For 6 crystals of 5 elements, we calculated the refractive index at 589 nm and extinction coefficient at 589 nm. The calculations used PBEsol (shifted to the HSE06 gap) and were carried out in VASP.

| crystal | structure | refractive index at 589 nm | extinction coefficient at 589 nm |
|---|---|---|---|
| NaAl2Ag3B2S8 | C2 | 2.5 | 0.00 |
| NaAlAgBS4 | I-4 | 2.4 | 0.00 |
| Zr2Zn2CuAg3Se8 | C2 | 3.3 | 0.05 |
| Na3Al2AgB2S8 | C2 | 2.3 | 0.00 |
| Zr2Zn2Cu3AgSe8 | C2 | 3.4 | 0.07 |
| ZrZnCuAgSe4 | I-4 | 3.3 | 0.03 |

Split the table in two. The 3 crystals that contain sulfur average 0.00 in extinction coefficient at 589 nm, and the remaining ones average 0.05. There is a clear tendency here. The refractive index at 589 nm is usually higher when the extinction coefficient at 589 nm is higher.